For 8 crystals that contain silicon, the table gives the minimum optical phonon frequency, mean nearest-neighbour distance and maximum zone-centre phonon frequency without LO shift as calculated with r2SCAN in VASP 6.6.1.

| crystal | structure | min. optical phonon at Γ (cm⁻¹) | mean nearest-neighbour distance (Å) | max. phonon at Γ, no LO shift (cm⁻¹) |
|---|---|---|---|---|
| ZrNiSi | Pnma | 142 | 2.470 | 399.0 |
| Si2GeC | P3m1 | 118 | 2.039 | 720.4 |
| Si7Sn | R3 | 110 | 2.371 | 471.9 |
| AlSiP | R3m | 99 | 2.335 | 499.9 |
| Si7Sn | Pmm2 | 88 | 2.381 | 503.8 |
| CaSi2 | P4_132 | 60 | 2.606 | 454.6 |
| SiPbP2 | I-42d | 49 | 2.426 | 491.4 |
| SiGeO4 | F-43m | −126 | 1.625 | 1170.0 |

Crystals with a higher maximum zone-centre phonon frequency without LO shift mostly have a smaller mean nearest-neighbour distance. The tendency fails for Si7Sn (Pmm2) against Si7Sn (R3): the maximum zone-centre phonon frequency without LO shift of Si7Sn (Pmm2) is higher (503.8 cm⁻¹ versus 471.9 cm⁻¹), and still its mean nearest-neighbour distance is larger (2.381 Å versus 2.371 Å). Of all entries, CaSi2 shows the largest mean nearest-neighbour distance (2.606 Å), while SiGeO4 shows the smallest mean nearest-neighbour distance (1.625 Å).

We write imaginary phonon frequencies here with a minus sign. Any such entry indicates that this form of the structure is unstable.